For 17 silicon vacancies, the defect formation energy, maximum shift of a host atom and outward shift of the neighbours given here were obtained from PET-OMAD-S calculations carried out with UPET.

| crystal | crystal structure | defect | defect formation energy (eV) | max. shift of a host atom (Å) | mean outward shift of neighbours (Å) |
|---|---|---|---|---|---|
| CaSi2 | CdI2 type | Si vacancy, cell of 26 atoms | 0.0 | 0.5 | −0.5 |
| SrSi2 | P4_132 | Si vacancy, cell of 23 atoms | 0.3 | 0.4 | −0.1 |
| Si3As4 | P-43m | Si vacancy, cell of 27 atoms | 0.9 | 0.8 | −0.6 |
| SiGe | Iba2 | Si vacancy, cell of 31 atoms | 1.2 | 1.0 | −0.4 |
| Pd3PtSiGe3 | Pm | Si vacancy, cell of 31 atoms | 1.5 | 0.2 | 0.1 |
| HfTiSi4 | Amm2 | Si vacancy (site 3 of 4), cell of 29 atoms | 1.7 | 0.1 | 0.0 |
| Ti5V3Si8 | Cmmm | Si vacancy (next to 4 Si, 6 Ti and 2 V), cell of 31 atoms | 1.9 | 0.1 | 0.0 |
| TiNb2MoSi8 | C222 | Si vacancy (next to 1 Mo, 2 Nb, 9 Si and 2 Ti), cell of 23 atoms | 1.9 | 0.1 | 0.0 |
| W3MoSi8 | Immm | Si vacancy (site 2 of 3), cell of 35 atoms | 2.2 | 0.1 | 0.0 |
| Hf5Si2C3 | R-3m | Si vacancy, cell of 29 atoms | 2.3 | 0.1 | 0.0 |
| SiGe2 | I-4m2 | Si vacancy, cell of 29 atoms | 2.4 | 0.5 | −0.4 |
| W4Si7Ge | Amm2 | Si vacancy (site 5 of 5), cell of 23 atoms | 2.6 | 0.2 | 0.0 |
| CoSi2 | fluorite | Si vacancy, cell of 23 atoms | 2.8 | 0.0 | 0.0 |
| SiB3 | Imma | Si vacancy (site 2 of 2), cell of 31 atoms | 3.3 | 0.2 | 0.2 |
| ZrMoSi | Fmmm | Si vacancy, cell of 23 atoms | 3.3 | 0.1 | 0.0 |
| Si3GeSnC3 | P3m1 | Si vacancy (site 3 of 3), cell of 31 atoms | 5.1 | 0.3 | 0.2 |
| Si2GeN4 | Imma | Si vacancy (6-fold site), cell of 27 atoms | 8.7 | 0.6 | 0.4 |

In general, a larger outward shift of the neighbours goes along with a higher defect formation energy in this set. This is not without exceptions. The Si vacancy in Pd3PtSiGe3, whose outward shift of the neighbours of 0.1 Å is larger than that of the Si vacancy in SiGe2 (−0.4 Å), has a defect formation energy of 1.5 eV, which is lower than the 2.4 eV of the Si vacancy in SiGe2. The defect formation energy is highest for the Si vacancy in Si2GeN4, at 8.7 eV, and lowest for the Si vacancy in CaSi2, at 0.0 eV. Defect energies are for neutral defects, with the atoms added or removed exchanged with the pure elements.